Work function and surface energy for films that contain aluminium

The table lists work function and surface energy for 9 films that contain aluminium, calculated with PBEsol in GPAW.

| crystal | crystal structure | film | work function (eV) | surface energy (J/m²) |
|---|---|---|---|---|
| Al2GaInTe3Se(010) | Immm | 11.7 Å | 4.168 | 0.29 |
| Al3Cu2(001) | Immm | 13.9 Å | 4.203 | 1.00 |
| CaAlSi(11-20) | P-6m2 | 10.5 Å | 4.162 | 1.12 |
| AlAu2(001) | I4/mmm | 4.4 Å | 4.761 | 1.29 |
| Al3Ni(010) | C2/m | 8.3 Å | 4.346 | 1.31 |
| Al3Ni2Rh(001) | C2/m | 6.2 Å | 4.877 | 1.71 |
| Al2GaCo2(11-20) | P3m1 | 4.0 Å | 4.514 | 1.87 |
| TiAl2(100) | Cmmm | 7.8 Å | 4.280 | 1.92 |
| HfAl(110) | Cmcm | 12.3 Å | 3.292 | 2.30 |

Work function and surface energy are not clearly related in these data.